## Computed formation energy and volume per atom across crystals that contain sulfur

For 16 crystals that contain sulfur, the formation energy and volume per atom were calculated with PET-MAD-S 1.6 using UPET, and the table gives the results.

| crystal | structure | formation energy (eV/atom) | volume per atom (Å³) |
|---|---|---|---|
| Ge4Se3S | Pmmm | -0.14 | 21.80 |
| Sc2GeSnSb2S8 | C222 | -0.86 | 22.62 |
| Ga3Te2S | P-3m1 | -0.27 | 22.74 |
| SnPb4Te2SeS2 | Imm2 | -0.53 | 30.31 |
| Rb2Pd3S4 | Fddd | -0.89 | 24.99 |
| Cu4BiP3S4 | Pm | -0.25 | 19.02 |
| GaInS2 | I222 | -0.58 | 23.37 |
| Zn2PbSeS2 | P3m1 | -0.73 | 24.95 |
| ZnCu2GeS4 | I-42m | -0.59 | 18.56 |
| Cd2HgS3 | I-4m2 | -0.63 | 25.65 |
| SnBi2Te2S2 | I-4m2 | -0.18 | 29.79 |
| ScGaGeS4 | I-4m2 | -0.97 | 19.54 |
| CdPbTeS | R3m | -0.56 | 27.22 |
| RbLiS | P4/nmm | -1.41 | 23.54 |
| ZnCd3SeS3 | P3m1 | -0.82 | 24.69 |
| MgZn3PbS5 | R3m | -1.00 | 22.58 |

No clear link between the formation energy and the volume per atom appears in these data. For the rest of the table the mean formation energy is -0.74 eV/atom, compared with -0.39 eV/atom for the 4 crystals that contain tellurium. At -0.14 eV/atom, the formation energy of Ge4Se3S is the highest in the set, and at -1.41 eV/atom, that of RbLiS is the lowest.